Crystals of space group I-42d, calculated band gaps

For 18 crystals of space group I-42d, the table gives the band gaps, as calculated with WC in FLEUR. Before these calculations, the structures had been relaxed with r2SCAN. Unlike the other columns, the mean atomic mass is not a result of the calculations but of the formula.

```
crystal	band gap (eV)	mean atomic mass (u)
CdGeAs2	0.00	84
CuInS2	0.00	61
InCuSe2	0.00	84
In2BiAs	0.00	128
InAuTe2	0.00	142
AlAuTe2	0.20	120
GaAgTe2	0.21	108
GaAgSe2	0.23	84
CdSiAs2	0.50	73
CdGeP2	0.72	62
AlAgTe2	1.05	98
ScCuS2	1.10	43
ZnGeP2	1.11	50
CuBSe2	1.38	58
GeSe2	1.59	77
Mg2TeSe	2.20	64
Mg2SeS	2.81	40
LiGaS2	2.94	35
```

For the 4 crystals that contain indium, the band gap averages 0.00 eV. For the remaining crystals it averages 1.15 eV. Crystals with a larger band gap mostly have a lower mean atomic mass. This does not hold for AlAgTe2 and CuInS2. The band gap of AlAgTe2, 1.05 eV, exceeds the 0.00 eV of CuInS2, but the mean atomic mass of AlAgTe2 is higher: 98 u against 61 u.